### Computed band gaps for a set of crystals of space group R3m that contain sulfur

Using SIESTA at the LDA level, we have calculated the band gaps of 11 crystals of space group R3m that contain sulfur. The results are collected in the table below. The geometries used here were obtained from earlier relaxations with PBEsol. Values of the mean atomic mass are derived from the formula rather than from the calculations.

```
crystal      band gap (eV)  mean atomic mass (u)
Zr2HfTiS8              0.0                  55.4
CrAgS2                 0.4                  56.0
Zn2TeS                 0.4                  72.6
LiGaS2                 0.5                  35.2
Sn4SeS7                0.7                  64.9
Zn2Pb3Se2S3            0.7                 100.6
Mg4Cd3Se3S4            1.3                  57.1
Zn2SeS                 1.6                  60.4
TaCu3Se3S              1.6                  80.1
Zn3SeS2                1.7                  56.5
Mg3Zn2Se2S3            2.1                  45.8
```

Comparison of the mean atomic mass with the band gap reveals no consistent trend across these crystals. The mean atomic mass of Zr2HfTiS8 (55.4 u) is very close to that of Zn3SeS2 (56.5 u), whereas their band gaps are distinctly different, at 0.0 eV and 1.7 eV respectively. The 7 crystals that contain selenium have a mean band gap of 1.4 eV, compared with 0.3 eV for the remainder. Of the crystals considered, Mg3Zn2Se2S3 has the largest band gap, at 2.1 eV, whereas Zr2HfTiS8 has the smallest, at 0.0 eV. With LDA, computed band gaps usually fall below those obtained experimentally.